Calculated band gaps of crystals that contain aluminium

For 10 crystals that contain aluminium, the table gives the band gaps as we calculate them with RPBE+D3, using GPAW. Before these calculations, PBE relaxes all crystal structures. The mean atomic mass does not come from the calculations: it follows from the formula.

| crystal | band gap (eV) | mean atomic mass (u) |
|---|---|---|
| AlGa2As3 (P6_3mc) | 0.7 | 65 |
| AlGa3AsP3 (Amm2) | 1.4 | 50 |
| Al2S3 (P6_1) | 3.2 | 30 |
| AlGa2N3 (P6_3mc) | 2.4 | 35 |
| Al3InAs2P2 (Pmm2) | 1.3 | 51 |
| Al2GaInO6 (R3) | 3.1 | 33 |
| Al3Ag (Cu3Au type) | 0.0 | 47 |
| Al4SbPS3 (P-6m2) | 0.0 | 40 |
| AlIn5Sb6 (P3m1) | 0.0 | 111 |
| AlIn5As6 (P3m1) | 0.0 | 88 |

In most cases, a higher mean atomic mass goes with a smaller band gap. The tendency does not hold for Al3InAs2P2 and Al4SbPS3. Although Al3InAs2P2 has the higher mean atomic mass of the two, 51 u against 40 u, its band gap of 1.3 eV is larger than the 0.0 eV of Al4SbPS3. Averaged over the 4 crystals that contain gallium, the band gap is 1.9 eV, against 0.8 eV for the remaining crystals.

RPBE+D3 tends to underestimate band gaps compared with measurement.